## Computed substitution energy and gap between filled and empty levels of selected hydrogen-doped crystals

Below are the substitution energy and gap between filled and empty levels of 8 hydrogen-doped crystals. None of these values is measured: each was calculated with PBEsol, using GPAW.

```
crystal,crystal structure,defect,substitution energy (eV),gap between filled and empty levels (eV)
VPbO3,P4mm,"H-doped, cell of 30 atoms",3.740,0.0
GeO2,P3_121,"H-doped, cell of 27 atoms",3.867,0.4
Mg2ZnO3,I4/mmm,"H-doped, cell of 30 atoms",5.667,0.0
VF2,P4_2/mnm,"H-doped, +0.5% biaxial strain in the (001) plane, cell of 24 atoms",4.051,0.4
MgF2,rutile,"H-doped, cell of 24 atoms",5.065,5.9
WMoO6,P4mm,"H-doped, cell of 32 atoms",2.758,0.0
Na2Mn3O7,P-1,"H-doped, cell of 24 atoms",3.554,0.2
Ba3ZrSn2O9,P4/mmm,"H-doped, cell of 30 atoms",4.074,0.0
```

Knowing the substitution energy of a crystal in this table tells us little about its gap between filled and empty levels. At the top of the range for substitution energy is H-doped Mg2ZnO3, with 5.667 eV. At the bottom is H-doped WMoO6, with 2.758 eV.

We treat the defects as neutral and give their energies for exchange of atoms with the pure elements.